### Results for crystals of space group Pnma that contain copper, lattice parameter b and density

The table below lists lattice parameter b and density for 8 crystals of space group Pnma that contain copper, all calculated with PET-OMat-S in UPET 0.3.1.

| crystal | b (Å) | density (g/cm³) |
|---|---|---|
| CuSbS2 | 3.85 | 4.88 |
| MgCuP | 3.84 | 4.40 |
| CuAsS | 3.83 | 4.79 |
| CuBiS2 | 3.98 | 6.25 |
| CaCuBi | 4.69 | 7.11 |
| CuPSe | 3.78 | 4.85 |
| YCu | 4.48 | 5.88 |
| NaHfCuSe3 | 3.84 | 6.14 |

There is a tendency for density and lattice parameter b to rise together: where the density is higher, the lattice parameter b is usually larger too. Not every crystal follows the trend. For CuPSe the density is 4.85 g/cm³, higher than the 4.40 g/cm³ of MgCuP, and still its lattice parameter b (3.78 Å) is smaller than that of MgCuP (3.84 Å). For CuPSe the lattice parameter b is 3.78 Å, the smallest in the set, whereas CaCuBi reaches 4.69 Å, the largest.